Below are calculated values of Young's modulus and Debye temperature for 16 crystals that contain oxygen. All calculations used CHGNet 0.3.0 in the chgnet package.

| crystal | structure | Young's modulus (GPa) | elastic Debye temperature (K) |
|---|---|---|---|
| AlCoAgO3 | Imm2 | 58.7 | 283.9 |
| SiO2 | P4_2/mnm | 363.5 | 990.0 |
| Sc2Si2O7 | C2/m | 146.4 | 598.8 |
| La2AlRuO6 | P4/mmm | 110.7 | 350.6 |
| HfWSi2O8 | Pm | 209.1 | 500.0 |
| CoCu3Pd4O8 | R-3m | 72.3 | 280.2 |
| Sr2HfMnO6 | P4/mmm | 177.7 | 463.5 |
| CdCuO2 | P4/mmm | 99.0 | 326.8 |
| VIn2PO8 | Amm2 | 71.4 | 342.9 |
| SnPbO3 | cubic perovskite | 146.7 | 346.4 |
| SrSnO3 | cubic perovskite | 180.5 | 466.4 |
| BaZrFe2O6 | R3 | 92.9 | 352.9 |
| TiZn4SiO8 | F-43m | 112.3 | 426.5 |
| NbVIr2O8 | Immm | 102.3 | 319.5 |
| TiO2 | P4_2/mnm | 236.1 | 707.5 |
| SnO2 | rutile | 147.4 | 414.7 |

As a rule, the Debye temperature is higher for the crystals whose Young's modulus is higher. Compare Sr2HfMnO6 and Sc2Si2O7. The Young's modulus is 177.7 GPa for Sr2HfMnO6 and 146.4 GPa for Sc2Si2O7, and the Debye temperature is 463.5 K for Sr2HfMnO6 and 598.8 K for Sc2Si2O7. The crystal with the higher Young's modulus thus has the lower Debye temperature, against the tendency. Another deviation occurs between SnPbO3 and BaZrFe2O6. The Young's modulus is higher for SnPbO3 (146.7 GPa) than for BaZrFe2O6 (92.9 GPa), whereas the Debye temperature is lower for SnPbO3 (346.4 K) than for BaZrFe2O6 (352.9 K). SiO2 has the highest Young's modulus in the table, 363.5 GPa, and AlCoAgO3 the lowest, 58.7 GPa.